Listed here are 8 point defects in crystals that contain phosphorus with their maximum shift of a host atom and outward shift of the neighbours. The values were calculated with PET-OMAD-S+D3(BJ), using UPET 0.3.1.

| crystal | crystal structure | defect | max. shift of a host atom (Å) | mean outward shift of neighbours (Å) |
|---|---|---|---|---|
| AlGa6P4N3 | R3m | Al-on-Ga antisite (site 2 of 6), cell of 42 atoms | 0.03 | 0.01 |
| TaNbP2 | Pc | Ta-on-Nb antisite, cell of 32 atoms | 0.00 | 0.00 |
| Ga4As3P | Amm2 | P-on-Ga antisite (next to 4 As), −1.5% biaxial strain in the (001) plane, cell of 48 atoms | 0.06 | -0.06 |
| CuP2 | P2_1/c | Cu vacancy, cell of 23 atoms | 0.18 | -0.06 |
| Ga5As4P | Imm2 | P-on-As antisite (site 2 of 2), cell of 30 atoms | 0.08 | -0.07 |
| Al4SbP3 | Cm | Al vacancy (site 4 of 4), cell of 31 atoms | 0.28 | -0.21 |
| Cu3PSe4 | Pmn2_1 | P vacancy, cell of 31 atoms | 0.48 | -0.27 |
| Ga2AsP | R3m | Ga vacancy (next to 1 As and 3 P), cell of 27 atoms | 0.59 | -0.32 |

In this table the largest outward shift of the neighbours belongs to the Al-on-Ga antisite in AlGa6P4N3 (0.01 Å) and the smallest to the Ga vacancy in Ga2AsP (-0.32 Å). Crystals with a larger maximum shift of a host atom tend to have a smaller outward shift of the neighbours, although the relation is not strict. Compared with the Ta-on-Nb antisite in TaNbP2, the Al-on-Ga antisite in AlGa6P4N3 has the larger maximum shift of a host atom (0.03 Å against 0.00 Å) and yet the larger outward shift of the neighbours (0.01 Å against 0.00 Å).